Using CP2K with LDA, I obtained density of states near the Fermi level, maximum atomic spin moment and degree of spin polarisation near the Fermi level for 13 crystals that contain lead. These are listed in the table. For the structures, I used those obtained earlier by relaxation with PBEsol.

\begin{tabular}{lrrr}
\hline
crystal & DOS within 0.2 eV of the Fermi level (states/eV per atom) & max. spin moment of an atom (μB) & degree of spin polarisation (\%) \\
\hline
FeNiAgPb (P4mm) & 1.01 & 2.91 & 65.68 \\
MnCo3Si3Pb (R3) & 0.62 & 1.94 & 62.80 \\
CdFeNiPb (P4mm) & 0.95 & 2.73 & 62.73 \\
ZnFeNiPb (P4mm) & 0.84 & 2.72 & 60.84 \\
FeNiHgPb (P4mm) & 0.90 & 2.77 & 59.96 \\
FePb (P2\_13) & 1.08 & 2.60 & 56.82 \\
Mn2GaCo4Pb (R-3m) & 0.52 & 3.20 & 47.49 \\
MnPb (P2\_13) & 0.94 & 3.70 & 42.90 \\
MnCo3Sn3Pb (R3) & 0.87 & 3.08 & 41.59 \\
V2SnPbO6 (Fm-3m) & 0.35 & 0.31 & 9.73 \\
Fe2SnPbO6 (Fm-3m) & 0.37 & 2.91 & 6.39 \\
Cr4AlPbC2 (P-6m2) & 0.93 & 0.99 & 6.37 \\
Fe2SnPbO6 (P4/mmm) & 0.39 & 2.85 & 3.60 \\
\hline
\end{tabular}

The density of states near the Fermi level and the maximum atomic spin moment do not appear to be related in any clear way here.

Some of these crystals exist only on paper, and calculations like these do not show whether they can all be made.